Calculated volume per atom and density for crystals that contain manganese

The table lists the volume per atom and density of 7 crystals that contain manganese, calculated with r2SCAN in VASP. The mean atomic masses are determined by the formulas, not by the calculations.

| crystal | mean atomic mass (u) | volume per atom (Å³) | density (g/cm³) |
|---|---|---|---|
| MnPt (P4/mmm) | 125 | 15.0 | 13.8 |
| GdMn (CsCl type) | 106 | 24.1 | 7.3 |
| MnSn3 (Fm-3m) | 103 | 24.7 | 6.9 |
| MnAs (CsCl type) | 65 | 16.6 | 6.5 |
| MnS (rock salt) | 43 | 17.8 | 4.1 |
| MnS (I-4m2) | 43 | 21.3 | 3.4 |
| TiMnF3 (cubic perovskite) | 32 | 14.3 | 3.7 |

The density ranges from 3.4 g/cm³ for MnS (I-4m2) to 13.8 g/cm³ for MnPt. With some exceptions, the crystals with higher densities are also those with higher mean atomic masses. The tendency does not hold for TiMnF3 and MnS (I-4m2). The density of TiMnF3, 3.7 g/cm³, is higher than that of MnS (I-4m2), 3.4 g/cm³, but its mean atomic mass, 32 u, is lower than the 43 u of MnS (I-4m2). Compared with TiMnF3, MnS (I-4m2) has heavier atoms and nevertheless a lower density. This is explained by the volume per atom, which is 21.3 Å³ for MnS (I-4m2) and 14.3 Å³ for TiMnF3. In the ratio of mass to volume, the volume difference dominates.